## Mean nearest-neighbour distance and density of states near the Fermi level in crystals with the bcc structure

The table lists the mean nearest-neighbour distance and density of states near the Fermi level of 9 crystals with the bcc structure, all calculated with SCAN in GPAW 26.7.0.

```
crystal  mean nearest-neighbour distance (Å)  DOS within 0.2 eV of the Fermi level (states/eV per atom)
Tl                                    3.3666                                                      0.452
Bi                                    3.4002                                                      0.621
Ni                                    2.3897                                                      0.992
Pd                                    2.6900                                                      1.206
Ba                                    4.3813                                                      1.221
Nb                                    2.8496                                                      1.474
Ca                                    3.8197                                                      1.507
Zr                                    3.0893                                                      1.676
V                                     2.5829                                                      1.692
```

The mean nearest-neighbour distance ranges from 2.3897 Å for Ni to 4.3813 Å for Ba. Knowing the mean nearest-neighbour distance of a crystal in this table tells us little about its density of states near the Fermi level.